Summary of formation energy and band gap across crystals of space group P6_3/mmc that contain oxygen

You'll find 7 crystals of space group P6_3/mmc that contain oxygen listed below together with their formation energy and band gap, each calculated with r2SCAN+rVV10 using the unnamed plane-wave code.

```
crystal    formation energy (eV/atom)  band gap (eV)
Pb3BPO3                        -1.237          0.000
InAuO2                         -1.199          0.270
InCuO2                         -1.360          0.689
Ba3BPO3                        -2.542          1.682
Zn2AlInO5                      -2.188          2.113
ScAuO2                         -2.466          2.207
LuAuO2                         -2.446          2.717
```

LuAuO2 has the largest band gap in the table, at 2.717 eV, and Pb3BPO3 the smallest, at 0.000 eV. There is a general tendency for the formation energy to be lower where the band gap is larger. LuAuO2 has a larger band gap than Ba3BPO3 (2.717 eV against 1.682 eV), but its formation energy, -2.446 eV/atom, is higher than that of Ba3BPO3, -2.542 eV/atom.